We calculated the elastic constant C33 and Young's modulus of 12 crystals that contain molybdenum with rev-vdW-DF2, using CP2K. The results are collected in the table. The mean atomic mass is given by the formula of each crystal and was not computed.

```
crystal    structure  mean atomic mass (u)  C33 (GPa)  Young's modulus (GPa)
MoB2          P6/mmm                 39.19      408.1                    425
TiMoN2        P4/mmm                 42.96      604.2                    325
MoS2        P6_3/mmc                 53.36       53.0                     96
TaMoS4         P-6m2                 67.52       65.8                     89
MoSeS          P-3m1                 68.99       52.0                     86
TaMoSe2S2      P-6m2                 83.16       55.8                     79
MoSeS           P3m1                 68.99       46.7                     78
NbMoSe3S        P3m1                 76.30       53.4                     70
HfMoS4         P-6m2                 67.11       57.8                     69
TaMoSe4        P-6m2                 98.80       41.4                     69
MoTe2       P6_3/mmc                117.05       44.2                     68
MoSnTe4         P3m1                120.84       32.3                     24
```

Of the crystals in the table, TiMoN2 has the highest elastic constant C33 (604.2 GPa) and MoSnTe4 the lowest (32.3 GPa). In most cases, the crystals with a higher elastic constant C33 are those with a lower mean atomic mass.

One exception is TaMoSe2S2. Its elastic constant C33 is higher than that of MoSeS (P-3m1) (55.8 GPa against 52.0 GPa), and still its mean atomic mass, at 83.16 u, is higher than that of MoSeS (P-3m1), at 68.99 u. If we separate the 7 crystals that contain sulfur from the rest, their mean elastic constant C33 is 54.9 GPa, against 226.0 GPa for the rest.